The following table contains band gaps for 8 crystals of space group P3m1 that contain carbon. The values were calculated with FLEUR MaX-R8.1 at the PBE level. The calculations were performed on structures previously relaxed at the PBEsol level. Mean atomic masses are obtained from the formulas alone and were not calculated.

| crystal | mean atomic mass (u) | band gap (eV) |
|---|---|---|
| RuMoSiC | 59.3 | 0.0 |
| VFeC | 39.6 | 0.0 |
| HfTi2CN2 | 52.4 | 0.0 |
| ZrHfWC3 | 81.6 | 0.0 |
| Si3PbC4 | 42.4 | 0.5 |
| Si3SnC4 | 31.4 | 1.1 |
| SiC3 | 16.0 | 1.2 |
| Si3GeC4 | 25.6 | 2.0 |

- Crystals with a larger band gap tend to have a lower mean atomic mass.
- An exception is formed by Si3PbC4 and VFeC: the band gap of Si3PbC4 (0.5 eV) is larger than that of VFeC (0.0 eV), yet its mean atomic mass (42.4 u) is higher than that of VFeC (39.6 u).
- For the 5 crystals that contain silicon, the band gap averages 1.0 eV, whereas the remaining crystals average 0.0 eV.

Such calculations give no indication of whether every one of these crystals can be made, and some of them exist only on paper.